Density of states near the Fermi level, maximum atomic spin moment and degree of spin polarisation near the Fermi level: calculated values for crystals that contain iron

This table gives calculated values of the density of states near the Fermi level, maximum atomic spin moment and degree of spin polarisation near the Fermi level for 20 crystals that contain iron, obtained with PBEsol in VASP 6.6.1. Before these calculations, the structures had been relaxed with a different method, PBE. Unlike the calculated properties, the mean atomic mass requires nothing beyond the formula.

```
crystal,DOS within 0.2 eV of the Fermi level (states/eV per atom),mean atomic mass (u),max. spin moment of an atom (μB),degree of spin polarisation (%)
FeNi (CsCl type),1.6,57,2.79,82
FeB (Pnma),0.8,33,1.23,73
FeCo7 (P4/mmm),1.1,59,2.55,70
Fe3Ni4 (C2/m),1.0,57,2.65,66
TiFeNi3Pt3 (P-4m2),0.6,108,3.18,63
HfFeCo3Ni3 (P4mm),0.8,73,2.83,61
Fe3Co2 (R-3m),0.8,57,2.60,60
AlFeBi2O6 (P4/mmm),0.3,60,2.16,59
Fe2Ni5Cu3 (P4/mmm),1.0,60,2.85,57
FeCo2NiB2 (Cm),1.1,42,2.04,49
Sr2NbFeO6 (P4/mmm),0.3,42,3.27,42
Fe3RuN (C2),0.9,57,2.46,29
NaFe2As2 (I4/mmm),0.8,57,1.39,28
La2CrFeO6 (Fm-3m),0.6,48,3.77,26
TiFeAs (P-62m),0.6,60,1.30,25
SrFe2PbO6 (P4/mmm),0.2,50,2.92,21
MnFe3Co2 (P4/mmm),0.9,57,2.78,16
ZnFeSn8 (C222),0.5,107,0.89,14
Cr6FeNi (Pm-3),1.4,53,1.10,13
Fe7Ni (C2/m),0.9,56,2.53,7
```

Here the maximum atomic spin moment and the degree of spin polarisation near the Fermi level do not vary together in any recognizable way. No crystal in the table exceeds the maximum atomic spin moment of La2CrFeO6, which is 3.77 μB, and none falls below that of ZnFeSn8, which is 0.89 μB.